Volume per atom, shear modulus, Debye temperature and lattice parameter c of crystals with the hcp structure

The table lists volume per atom, shear modulus, Debye temperature and lattice parameter c for 6 crystals with the hcp structure, calculated with CHGNet 0.3.0 in the chgnet package.

| crystal | volume per atom (Å³) | shear modulus (GPa) | elastic Debye temperature (K) | c (Å) |
|---|---|---|---|---|
| Ni | 10.7 | 79 | 448 | 4.0472 |
| Ru | 14.0 | 45 | 273 | 4.3038 |
| Co | 10.9 | 34 | 292 | 4.0394 |
| Al | 16.6 | 12 | 276 | 4.8027 |
| Zr | 23.5 | 9 | 142 | 5.2510 |
| Ti | 17.4 | 9 | 185 | 4.6866 |

The volume per atom is largest for Zr, at 23.5 Å³, and smallest for Ni, at 10.7 Å³. A larger volume per atom generally goes with a lower Debye temperature in this set. One exception is Al compared with Ru: its volume per atom is larger (16.6 Å³ against 14.0 Å³), but its Debye temperature is higher (276 K against 273 K).